Crystals that contain selenium: maximum zone-centre phonon frequency without LO shift, band gap and volume per atom

For 8 crystals that contain selenium, we calculated the maximum zone-centre phonon frequency without LO shift, band gap and volume per atom with PBEsol, using Quantum ESPRESSO, and collect the results here. Mean atomic masses come from the chemical formulas, not from the calculations.

```
crystal,mean atomic mass (u),"max. phonon at Γ, no LO shift (cm⁻¹)",band gap (eV),volume per atom (Å³)
BaTaSe2 (P-6m2),119.06,261,0.000,26.2
MgCd2Te2Se (Cm),97.22,277,0.969,31.7
NbSe (Pm-3m),85.94,301,0.000,20.7
RbScSe2 (R-3m),72.09,271,1.259,26.6
Ca2TeSe (R3m),71.68,222,2.524,38.4
NiSe (P4_2/mmc),68.83,315,0.000,18.1
SiSe2 (rutile),62.01,385,0.000,20.7
K5AgSe3 (P-62m),60.03,173,1.052,35.6
```

Looking across the table, band gap and volume per atom mostly move together, a larger band gap usually meaning a larger volume per atom. RbScSe2 runs against this trend: its band gap is larger than that of MgCd2Te2Se (1.259 eV against 0.969 eV), yet its volume per atom, at 26.6 Å³, is smaller than the 31.7 Å³ of MgCd2Te2Se.

Compared with measurement, band gaps from PBEsol are usually too small.